This table collects the band gap, mean nearest-neighbour distance and surface energy of 12 films that contain fluorine. Each value was calculated in Quantum ESPRESSO with PBEsol.

```
crystal            crystal structure   film  band gap (eV)  mean nearest-neighbour distance (Å)  surface energy (J/m²)
SrBrF(100)                    P4/nmm  4.2 Å            4.8                                 2.62                   0.25
CsRbTiF6(11-20)                 P3m1  9.1 Å            4.4                                 2.08                   0.27
PdF4(100)                     I4_1md  9.9 Å            0.0                                 1.90                   0.65
Al4N3F3(100)                      C2  4.1 Å            0.5                                 1.86                   1.95
PbF2(001)                   P4_12_12  6.0 Å            3.9                                 2.31                   0.35
BaSrI2F2(11-20)                 R-3m  4.3 Å            3.6                                 2.80                   0.14
AlFeF5(100)                     Immm  9.0 Å            0.0                                 1.81                   0.71
MnF2(001)                     rutile  6.6 Å            1.7                                 1.99                   0.55
RhF3(11-20)                     R-3c  7.3 Å            0.0                                 1.94                   1.23
Sc3C2F(11-20)                  P-3m1  8.3 Å            0.3                                 2.16                   2.23
K2MnF4(001)                   I4/mmm  6.6 Å            0.9                                 2.29                   0.23
Ba2Mn2Se2OF2(100)             I4/mmm  8.5 Å            0.0                                 2.36                   0.65
```

For most pairs of crystals, the one with the larger band gap has the lower surface energy. One counterexample is Al4N3F3(100), whose band gap of 0.5 eV is larger than that of PdF4(100) (0.0 eV). Its surface energy of 1.95 J/m² is nevertheless higher than the 0.65 J/m² found for PdF4(100). PbF2(001) and K2MnF4(001) form a further exception: the larger band gap belongs to PbF2(001) (3.9 eV compared with 0.9 eV), yet its surface energy is higher (0.35 J/m² compared with 0.23 J/m²).